Below you will find 9 crystals of space group Pnma. Their volume per atom and formation energy were computed with SevenNet-l3i5+D3(BJ) in SevenNet. We list the mean atomic mass for reference. It is obtained from the formula alone.

| crystal | volume per atom (Å³) | mean atomic mass (u) | formation energy (eV/atom) |
|---|---|---|---|
| LiTaO3 | 10.1 | 47.2 | -2.657 |
| In2O3 | 12.2 | 55.5 | -1.465 |
| GdScO3 | 12.5 | 50.0 | -3.616 |
| CaSnO3 | 12.6 | 41.4 | -2.378 |
| CaHfO3 | 12.7 | 53.3 | -3.499 |
| HfPdSi | 15.8 | 104.3 | -1.023 |
| Sb2Se3 | 26.4 | 96.1 | -0.276 |
| Cs2O | 31.5 | 93.9 | -1.035 |
| Sb2Te3 | 31.6 | 125.3 | -0.094 |

Among these crystals, Sb2Te3 has the highest formation energy (-0.094 eV/atom) and GdScO3 the lowest (-3.616 eV/atom). On the whole, a higher formation energy goes with a higher mean atomic mass in this table. Expect some exceptions. Not every pair follows this. For CaSnO3 the formation energy is -2.378 eV/atom and the mean atomic mass is 41.4 u. For GdScO3 they are -3.616 eV/atom and 50.0 u. So the higher formation energy here comes with the lower mean atomic mass. The 6 crystals that contain oxygen have a mean formation energy of -2.442 eV/atom. For the others the mean is -0.464 eV/atom.